Computed elastic constant C13, transverse speed of sound and lattice parameter c across a set of crystals of space group I422

The table below lists the elastic constant C13, transverse speed of sound and lattice parameter c of 6 crystals of space group I422, all calculated with PET-OMat-S in UPET.

```
crystal  C13 (GPa)  transverse speed of sound (km/s)   c (Å)
MnFeGe4       51.7                               3.0  4.9578
ZnAl4Pd       69.4                               2.0  5.0745
Ga4CuIr       79.1                               1.7  5.1518
In4NiCu       59.7                               1.3  5.3860
In4CuPd       55.0                               1.2  5.4997
HgPdPb4       23.0                               1.0  5.7382
```

The ranking by lattice parameter c is the exact inverse of the ranking by transverse speed of sound for every crystal in the table. With 3.0 km/s, MnFeGe4 shows the highest transverse speed of sound in the table, while the lowest transverse speed of sound, 1.0 km/s, belongs to HgPdPb4.